Here we compare 11 crystals of four elements by their density, volume per atom and minimum direct gap. Every value comes from a BLYP+D3(BJ) calculation in SIESTA.

```
crystal      structure  density (g/cm³)  volume per atom (Å³)  minimum direct gap (eV)
Zn3TeSeS          Imm2            5.064                 23.76                      1.1
Mg3TeSeS          Imm2            3.254                 26.50                      2.5
GaInCu2O4        P-6m2            6.068                 12.85                      0.8
Mg2ZnCdTe4        P3m1            4.754                 32.17                      1.3
AlGa3TlP5          R3m            4.509                 21.93                      0.4
Al2Ga2SbAs3       Amm2            4.576                 24.49                      0.4
Mg2Pb3SeS4        Imm2            6.127                 23.78                      1.2
Mg2ZnCdSe4        P3m1            4.370                 25.76                      1.4
Sr6GeCO2          Imm2            4.521                 23.60                      0.8
Cd3TeSeS          Imm2            5.407                 29.48                      0.6
Sr6SiGeO2         Imm2            4.348                 25.15                      0.2
```

This set of crystals reveals no clear connection between the volume per atom and the density. Mean atomic mass divided by volume per atom gives the density. With u for mass and Å³ for volume, the factor 1.6605 turns this into g/cm³. Between Mg3TeSeS, at 3.254 g/cm³, and Mg2Pb3SeS4, at 6.127 g/cm³, lie the densities of all the other crystals. With a volume per atom of 23.78 Å³ against 23.60 Å³, Mg2Pb3SeS4 and Sr6GeCO2 look alike, yet their densities differ clearly: 6.127 g/cm³ for Mg2Pb3SeS4, 4.521 g/cm³ for Sr6GeCO2.